# Results for crystals of two elements: minimum direct gaps

The following table gives calculated values for 9 crystals of two elements: the minimum direct gaps, obtained with AM05 in SIESTA 5.4.2. These calculations use structures that had already been relaxed with PBEsol. The mean atomic mass is simply worked out from the formula, not obtained from the calculations.

| crystal | mean atomic mass (u) | minimum direct gap (eV) |
|---|---|---|
| NaC (I4_1/acd) | 17.5 | 3.585 |
| SiO2 (P6_222) | 20.0 | 5.888 |
| SiO2 (Pna2_1) | 20.0 | 6.100 |
| Si3N4 (P31c) | 20.0 | 4.565 |
| Si9Sn (Imm2) | 37.1 | 0.256 |
| Si3Ge (Cm) | 39.2 | 0.677 |
| ZrO2 (Pnma) | 41.1 | 4.285 |
| SiGe (wurtzite) | 50.4 | 0.485 |
| Sb3N5 (Cmcm) | 54.4 | 0.163 |

As a tendency, a higher mean atomic mass goes with a smaller minimum direct gap. A few crystals may depart from it. Not every pair follows the tendency. SiO2 (P6_222) has the higher mean atomic mass (20.0 u, compared with 17.5 u for NaC), yet its minimum direct gap is larger (5.888 eV, compared with 3.585 eV). The comparison of ZrO2 with Si9Sn shows the same kind of departure. Although ZrO2 has a higher mean atomic mass than Si9Sn (41.1 u versus 37.1 u), its minimum direct gap is larger, 4.285 eV as opposed to 0.256 eV. A mean minimum direct gap of 5.424 eV is found for the 3 crystals that contain oxygen, against 1.622 eV for the remaining ones. The largest minimum direct gap belongs to SiO2 (Pna2_1), at 6.100 eV. The smallest minimum direct gap belongs to Sb3N5, at 0.163 eV.